This table reports the surface energy and band gap of 8 films with (11-20) faces that contain nitrogen, calculated with HSE06 using VASP.

```
crystal        crystal structure    film  surface energy (J/m²)  band gap (eV)
Mg3N2(11-20)                R-3c   5.4 Å                  1.620           1.01
AlBPN(11-20)                P3m1   7.9 Å                  1.391           2.60
Hf2CN4(11-20)              P-3m1   3.5 Å                  1.238           2.66
ZrZnN2(11-20)               P3m1   9.8 Å                  1.526           3.30
GaBN2(11-20)                P3m1   7.2 Å                  0.584           3.32
CdCN2(11-20)                R-3m  15.9 Å                  0.453           3.34
AlBN2(11-20)                 R3m   7.1 Å                  1.371           3.34
MgCN2(11-20)            P6_3/mmc   8.1 Å                  0.743           4.29
```

Crystals with a larger band gap tend to have a lower surface energy. An exception is AlBN2(11-20): its band gap (3.34 eV) is larger than that of GaBN2(11-20) (3.32 eV), yet its surface energy, 1.371 J/m², is higher than that of GaBN2(11-20) (0.584 J/m²).

The crystals GaBN2(11-20) and AlBN2(11-20) have almost the same band gap, 3.32 eV and 3.34 eV, but clearly different values of surface energy, 0.584 J/m² and 1.371 J/m². Across the table, the band gap ranges from 1.01 eV for Mg3N2(11-20) to 4.29 eV for MgCN2(11-20).